## Calculated maximum zone-centre phonon frequency without LO shift, shear modulus, bulk modulus and formation energy across crystals of space group Pm

In what follows, 12 crystals of space group Pm are compared by their maximum zone-centre phonon frequency without LO shift, shear modulus, bulk modulus and formation energy, all calculated with PET-OMat-S in UPET 0.3.1. Calculations of this kind do not show whether all of these crystals can be made, and some of them exist only on paper.

| crystal | max. phonon at Γ, no LO shift (cm⁻¹) | shear modulus (GPa) | bulk modulus (GPa) | formation energy (eV/atom) |
|---|---|---|---|---|
| GaIn5Sb6 | 185 | 18 | 39.7 | −0.1098 |
| Zn3Ga2Pt3 | 211 | 28 | 122.4 | −0.4526 |
| CoNiPt2Ge4 | 270 | 57 | 137.6 | −0.3744 |
| Mn3NiSb3As5 | 316 | 58 | 117.4 | −0.1207 |
| PdPt3Si3Ge | 380 | 57 | 156.0 | −0.5860 |
| Si3Ge3Sn2 | 404 | 37 | 57.7 | 0.1106 |
| NiPd2IrSi4 | 421 | 70 | 162.9 | −0.5629 |
| CoPtSi2 | 425 | 83 | 182.9 | −0.6102 |
| Hf2TiNiSi4 | 443 | 44 | 112.8 | −0.5309 |
| Ni3RuSi4 | 443 | 90 | 178.7 | −0.5145 |
| Ni4PdPt3Si8 | 445 | 61 | 163.2 | −0.5388 |
| CoPtIr2Si4 | 449 | 87 | 194.6 | −0.6476 |

At the top of the range in shear modulus stands Ni3RuSi4 with 90 GPa, while GaIn5Sb6, with 18 GPa, sits at the bottom. Broadly, the bulk modulus and the shear modulus move in the same direction: the higher the one, the higher the other, with some exceptions. One exception is Zn3Ga2Pt3: its bulk modulus is higher than that of Hf2TiNiSi4 (122.4 GPa against 112.8 GPa), yet its shear modulus, 28 GPa, is lower than that of Hf2TiNiSi4, 44 GPa. Averaged over the 8 crystals that contain silicon, the shear modulus comes to 66 GPa, while the others average 40 GPa.